Results for crystals that contain aluminium: mean nearest-neighbour distance and band gap

This table holds the mean nearest-neighbour distance and band gap of 16 crystals that contain aluminium. All values were computed in the unnamed plane-wave code at the r2SCAN+rVV10 level.

```
crystal                    mean nearest-neighbour distance (Å)  band gap (eV)
AlAg2 (Cmcm)                                             2.769           0.00
Al8Co (I4/mmm)                                           2.658           0.00
TiAlCuIr (F-43m)                                         2.618           0.00
Al2RhIr (Heusler)                                        2.580           0.00
Al3NiPtRu (P4mm)                                         2.538           0.00
Al3Ru2 (P-3m1)                                           2.491           0.00
Al6CoNi3Ru2 (Cmmm)                                       2.476           0.00
Al4SbAsP2 (R3m)                                          2.418           0.54
Al4Se3S (P3m1)                                           2.413           1.48
Al2AsP (R3m)                                             2.390           1.68
AlGaSbN (P3m1)                                           2.113           0.00
AlInO3 (cubic perovskite)                                1.980           0.00
ZnAlInO4 (Imma)                                          1.966           2.79
AlGa5N6 (P3m1)                                           1.926           2.62
AlN (wurtzite)                                           1.886           4.87
AlGaBN3 (P3m1)                                           1.731           3.35
```

The largest mean nearest-neighbour distance in the set belongs to AlAg2 at 2.769 Å, the smallest to AlGaBN3 at 1.731 Å. In most cases a crystal whose band gap is larger than another's has a mean nearest-neighbour distance that is smaller. Compare Al4SbAsP2 and AlInO3: the band gap is 0.54 eV for Al4SbAsP2 and 0.00 eV for AlInO3, while the mean nearest-neighbour distance is 2.418 Å and 1.980 Å. So here the larger band gap goes with the larger mean nearest-neighbour distance.

A calculation of this type cannot show that a crystal can be made. Several of the crystals here are so far only on paper.